This record gives calculated surface energy and mean nearest-neighbour distance for 14 films with (10-10) faces. The calculations were run in LAMMPS 22 Jul 2025 with Stillinger-Weber.

| crystal | crystal structure | film | surface energy (J/m²) | mean nearest-neighbour distance (Å) |
|---|---|---|---|---|
| GaN(10-10) | wurtzite | 11.0 Å | 2.092 | 1.9537 |
| ZnS(10-10) | P6_3mc | 6.7 Å | 1.034 | 2.3398 |
| Zn2SeS(10-10) | P6_3mc | 10.3 Å | 0.899 | 2.3811 |
| Zn3Se2S(10-10) | P6_3mc | 10.3 Å | 0.867 | 2.4029 |
| ZnSe(10-10) | wurtzite | 10.5 Å | 0.823 | 2.4547 |
| Zn2CdHg3Se3S3(10-10) | P31m | 6.2 Å | 0.779 | 2.4549 |
| Zn3Cd3TeSe3S2(10-10) | P31m | 12.6 Å | 0.862 | 2.4636 |
| CdS(10-10) | wurtzite | 14.5 Å | 0.796 | 2.5261 |
| HgS(10-10) | wurtzite | 14.4 Å | 0.573 | 2.5360 |
| Cd6TeSe2S3(10-10) | P31m | 13.0 Å | 0.797 | 2.5633 |
| CdSe(10-10) | wurtzite | 15.2 Å | 0.676 | 2.6194 |
| HgSe(10-10) | wurtzite | 15.1 Å | 0.461 | 2.6338 |
| ZnTe(10-10) | wurtzite | 15.1 Å | 0.624 | 2.6415 |
| CdTe(10-10) | wurtzite | 16.2 Å | 0.477 | 2.8171 |

As a rule, where the surface energy was higher, the mean nearest-neighbour distance was smaller. Against the tendency, Cd6TeSe2S3(10-10) shows a higher surface energy than Zn2CdHg3Se3S3(10-10) (0.797 J/m² vs. 0.779 J/m²), while its mean nearest-neighbour distance is larger (2.5633 Å vs. 2.4549 Å). GaN(10-10) came out with the highest surface energy, 2.092 J/m². At the other end, HgSe(10-10) gave 0.461 J/m².